## Density of states near the Fermi level, work function and surface energy of films that contain niobium

For 18 films that contain niobium we computed the density of states near the Fermi level, work function and surface energy with PBE in VASP 6.6.1, and the results are collected in the table.

```
crystal           crystal structure    film  DOS within 0.2 eV of the Fermi level (states/eV per atom)  work function (eV)  surface energy (J/m²)
Nb3Te4(0001)                 P6_3/m   5.5 Å                                                      0.611                4.47                  0.679
ZrNbN2(11-20)                 P-6m2   6.1 Å                                                      0.552                3.74                  2.256
ZrNbSiB(11-20)                  R3m   6.8 Å                                                      0.771                4.03                  2.321
NbSi2(100)                   I4/mmm   6.6 Å                                                      0.501                4.34                  2.231
Ta2NbSi3Ge3(001)                 C2   6.7 Å                                                      0.786                4.28                  2.043
TaNbSi2(010)                   Amm2   9.8 Å                                                      0.510                4.01                  2.084
NbMnO4(100)                   I-4m2   5.9 Å                                                      0.142                5.92                  0.524
Hf3NbN4(100)                   C2/m  15.5 Å                                                      0.424                4.03                  2.549
NbPd3(100)                   I4/mmm   7.9 Å                                                      0.943                4.65                  2.016
NbMn(010)                      Cmmm   9.0 Å                                                      1.092                4.30                  1.903
Ti3Nb(100)                   I4/mmm   6.0 Å                                                      1.721                4.01                  1.692
TaNbC2(11-20)                  R-3m   4.8 Å                                                      0.593                4.09                  3.267
Nb5Sb4(001)                    I4/m   3.6 Å                                                      0.895                4.22                  1.434
NbVN2(11-20)                   P3m1   4.7 Å                                                      0.512                3.57                  1.258
HfNbAlC(11-20)                P-3m1   8.0 Å                                                      0.687                3.35                  2.409
NbWO4(100)                     Cmmm  14.1 Å                                                      0.536                4.71                  1.244
Nb2CO(10-10)                   R-3m   5.5 Å                                                      0.496                4.53                  1.922
Nb4N5(001)                     I4/m   8.6 Å                                                      0.387                3.29                  1.274
```

The density of states near the Fermi level spans the range from 0.142 states/eV per atom for NbMnO4(100) to 1.721 states/eV per atom for Ti3Nb(100). In this table the surface energy and the density of states near the Fermi level show no clear relation to each other. The mean density of states near the Fermi level is 0.391 states/eV per atom among the 3 crystals that contain oxygen and 0.732 states/eV per atom among the rest.